The table below lists the minimum direct gap and density of 12 crystals that contain germanium, all calculated with LDA in SIESTA.

```
crystal           minimum direct gap (eV)  density (g/cm³)
KGaGeO4 (P6_3)                      3.278            3.875
GeS2 (CdI2 type)                    1.095            4.030
Sc2Ge2O7 (C2/m)                     4.347            4.300
SiGe2 (I4_1/amd)                    0.576            4.429
Ca2GeSnF8 (P4mm)                    3.644            4.485
SiGe3 (P-3m1)                       0.249            4.669
Ge4Te2SeS (Pm)                      0.423            5.635
Zr2SiGeO8 (I-4)                     4.141            5.746
ZnGeO3 (R-3c)                       1.378            5.897
GeSnSe2 (Pmn2_1)                    0.819            6.036
SiGeSn2O8 (I-4)                     1.484            6.471
HfGeSn2N4 (Cm)                      1.523            7.558
```

There is no clear pattern linking the minimum direct gap to the density in this table.

Calculations like these don't tell us whether all of these crystals can actually be made, and some of them exist only on paper.